## Results for the Poisson's ratio, formation energy and longitudinal speed of sound of crystals that contain lanthanum

The table lists the Poisson's ratio, formation energy and longitudinal speed of sound of 13 crystals that contain lanthanum, calculated with PET-MAD-S 1.6 in UPET.

<table>
<tr><th>crystal</th><th>structure</th><th>Poisson's ratio</th><th>formation energy (eV/atom)</th><th>longitudinal speed of sound (km/s)</th></tr>
<tr><td>LaPd3Se4</td><td>Pm-3n</td><td>0.364</td><td>-0.99</td><td>4.3</td></tr>
<tr><td>La2Mg3Cd5</td><td>Amm2</td><td>0.362</td><td>-0.22</td><td>3.5</td></tr>
<tr><td>Th3LaZn2</td><td>Fmm2</td><td>0.347</td><td>-0.22</td><td>2.9</td></tr>
<tr><td>La3Pt3As4</td><td>I-43d</td><td>0.316</td><td>-1.25</td><td>3.8</td></tr>
<tr><td>LaSe</td><td>rock salt</td><td>0.312</td><td>-2.26</td><td>4.4</td></tr>
<tr><td>La2BiTe</td><td>I4_1/amd</td><td>0.309</td><td>-1.62</td><td>3.3</td></tr>
<tr><td>SrLa</td><td>R-3m</td><td>0.279</td><td>0.13</td><td>2.4</td></tr>
<tr><td>ThLaRu6B4</td><td>P6/mmm</td><td>0.273</td><td>-0.53</td><td>5.8</td></tr>
<tr><td>LaBi</td><td>rock salt</td><td>0.257</td><td>-1.29</td><td>3.0</td></tr>
<tr><td>Ca3LaSn2</td><td>P-3m1</td><td>0.246</td><td>-0.72</td><td>4.1</td></tr>
<tr><td>LaYB4C4</td><td>P4/m</td><td>0.245</td><td>-0.56</td><td>7.6</td></tr>
<tr><td>LaH2</td><td>fluorite</td><td>0.207</td><td>-0.71</td><td>4.4</td></tr>
<tr><td>ThLaW2B8</td><td>Amm2</td><td>0.162</td><td>-0.57</td><td>6.6</td></tr>
</table>

The values gave no indication of a clear link between the longitudinal speed of sound and the formation energy.